# Crystals of two elements, calculated densities

The table below lists densities for 14 crystals of two elements, calculated with PBE in the unnamed code. The mean atomic mass needs no calculation. It is fixed by the formula.

| crystal | structure | mean atomic mass (u) | density (g/cm³) |
|---|---|---|---|
| Au3Ir | Fm-3m | 195.8 | 19.02 |
| ZnW | Fd-3m | 124.6 | 13.47 |
| PtF | Cmcm | 107.0 | 13.36 |
| CsRe2 | I4_1/amd | 168.4 | 10.39 |
| PbO | rock salt | 111.6 | 10.16 |
| YHf2 | I4/mmm | 148.6 | 9.64 |
| TlH3 | Cu3Au type | 51.9 | 8.29 |
| Ni3H2 | P-3m1 | 35.6 | 8.06 |
| InAs | P6/mmm | 94.9 | 6.79 |
| NbP | NiAs type | 61.9 | 6.43 |
| Ti3Ge4 | I4/mmm | 62.0 | 6.33 |
| Sb2As3 | R-3c | 93.7 | 5.46 |
| BBr2 | I4_1/amd | 56.9 | 4.70 |
| K3Ge | Cu3Au type | 47.5 | 1.87 |

The highest density in the table belongs to Au3Ir at 19.02 g/cm³, the lowest to K3Ge at 1.87 g/cm³. In most pairs of crystals, the one with the higher mean atomic mass also has the higher density. An exception: Sb2As3 has a mean atomic mass of 93.7 u against 51.9 u for TlH3, so the higher value, but a density of 5.46 g/cm³ against 8.29 g/cm³, which is lower. Although the atoms of Sb2As3 are heavier than those of TlH3, Sb2As3 is the less dense crystal. Its atoms take up more room, 28.5 Å³ against 10.4 Å³ per atom, and this outweighs the higher mass.